Calculated density, formation energy and volume per atom of crystals that contain carbon

The density, formation energy and volume per atom reported here for 11 crystals that contain carbon are calculated values. I obtained them with PBE, as implemented in VASP, and list them in the table. The mean atomic mass is given for reference and comes from the chemical formula, not from any calculation.

| crystal | structure | density (g/cm³) | mean atomic mass (u) | formation energy (eV/atom) | volume per atom (Å³) |
|---|---|---|---|---|---|
| SiC3 | C2 | 3.45 | 16 | 0.8942 | 7.73 |
| HfSi7C8 | P3m1 | 4.38 | 29 | -0.1886 | 11.16 |
| HfSi5C6 | P3m1 | 4.76 | 33 | -0.1654 | 11.37 |
| AlCo3C | Pm-3m | 6.97 | 43 | -0.2551 | 10.29 |
| Ge2Sn3C9 | R3m | 5.94 | 44 | 0.9973 | 12.18 |
| HfTi2CN2 | P3m1 | 8.23 | 52 | -1.4663 | 10.57 |
| Ta3Nb3C4N2 | Pm | 10.33 | 75 | -0.5186 | 12.02 |
| Nb3W3C5 | Cm | 11.43 | 81 | -0.2862 | 11.76 |
| VWC | P3m1 | 11.59 | 82 | -0.3377 | 11.79 |
| ScTaInC | P-6m2 | 8.69 | 88 | -0.4874 | 16.85 |
| Ta5NbC6 | P-3m1 | 13.17 | 89 | -0.6417 | 11.24 |

In this set, the density is highest for Ta5NbC6 and lowest for SiC3, at 13.17 g/cm³ and 3.45 g/cm³ respectively. I observe a general tendency for the density to be higher in crystals whose mean atomic mass is higher, with some exceptions. This does not hold for ScTaInC and Nb3W3C5. Although ScTaInC has the higher mean atomic mass (88 u against 81 u), its density (8.69 g/cm³) is lower than that of Nb3W3C5 (11.43 g/cm³). Despite its heavier atoms, ScTaInC has the lower density, because its atoms take up more room than those of Nb3W3C5 (16.85 Å³ against 11.76 Å³ per atom). The mean density is 4.20 g/cm³ among the 3 crystals that contain silicon and 9.54 g/cm³ among those that do not. I find a clear difference in density between ScTaInC and Ta5NbC6, 8.69 g/cm³ against 13.17 g/cm³, even though their mean atomic masses are close at 88 u and 89 u.